### Results for films with (100) faces: work function and maximum atomic spin moment

This table contains work function and maximum atomic spin moment of 14 films with (100) faces. The values come from PBEsol calculations run in VASP. Prior to these calculations, all structures had been relaxed with PBE.

```
crystal        crystal structure                    film  work function (eV)  max. spin moment of an atom (μB)
NiPt2Mo(100)                   –  9 Å, Ni at the surface                 5.0                              0.00
TiTaO4(100)                I-4m2                   7.9 Å                 3.7                              0.54
CeAsS(100)                P4/nmm                   3.9 Å                 4.3                              0.68
VAl3(100)                 I4/mmm                   5.7 Å                 4.5                              0.68
CeAl2Ga2(100)             I4/mmm                   4.2 Å                 4.2                              0.89
TiRuO4(100)                 Cmmm                   6.5 Å                 5.8                              1.21
VO2(100)                P4_2/mnm                  13.7 Å                 5.8                              1.26
V2SO3(100)                     –   9 Å, S at the surface                 5.9                              1.40
V2SeO3(100)                    –  9 Å, Se at the surface                 5.2                              1.42
LiFeAs(100)               P4/nmm                   3.8 Å                 4.2                              2.11
YMnAs2(100)               P4/nmm                   7.7 Å                 3.9                              2.69
Mn2Al5(100)               P4/mbm                   8.8 Å                 4.2                              2.84
MnO2(100)                 rutile                   6.7 Å                 6.9                              2.89
FeCoPd(100)                 I4mm                   7.2 Å                 4.3                              3.07
```

The maximum atomic spin moment ranges from 0.00 μB for NiPt2Mo(100) to 3.07 μB for FeCoPd(100). Within this set, maximum atomic spin moment does not follow work function in any clear way. Separating the 3 crystals that contain manganese from the others gives mean maximum atomic spin moments of 2.81 μB and 1.21 μB, respectively.